Calculated density, mean nearest-neighbour distance and density of states near the Fermi level for crystals with the cubic Laves structure

The table lists density, mean nearest-neighbour distance and density of states near the Fermi level for 6 crystals with the cubic Laves structure, calculated at the SCAN level with GPAW. The mean atomic mass is not a calculated result but follows from the formula.

```
crystal  mean atomic mass (u)  density (g/cm³)  mean nearest-neighbour distance (Å)  DOS within 0.2 eV of the Fermi level (states/eV per atom)
LuAl2                      76              6.7                               2.8719                                                       0.55
YAl2                       48              3.9                               2.9359                                                       0.53
CaIn2                      90              5.7                               3.2077                                                       0.46
ZrZn2                      74              7.6                               2.7300                                                       1.23
ScAl2                      33              3.0                               2.8278                                                       0.55
CaGa2                      60              4.9                               2.9444                                                       0.43
```

A higher density generally goes with a higher mean atomic mass across these crystals. The tendency does not hold for ZrZn2 and CaIn2. With a higher density (7.6 g/cm³ against 5.7 g/cm³), ZrZn2 still has a lower mean atomic mass (74 u against 90 u).

CaIn2 has heavier atoms than ZrZn2, yet it is less dense. Its volume per atom of 26.311 Å³, against 16.219 Å³ for ZrZn2, explains this, because density is mean atomic mass divided by volume per atom. For the 3 crystals that contain aluminium, the mean density comes to 4.5 g/cm³, while the other crystals give 6.1 g/cm³.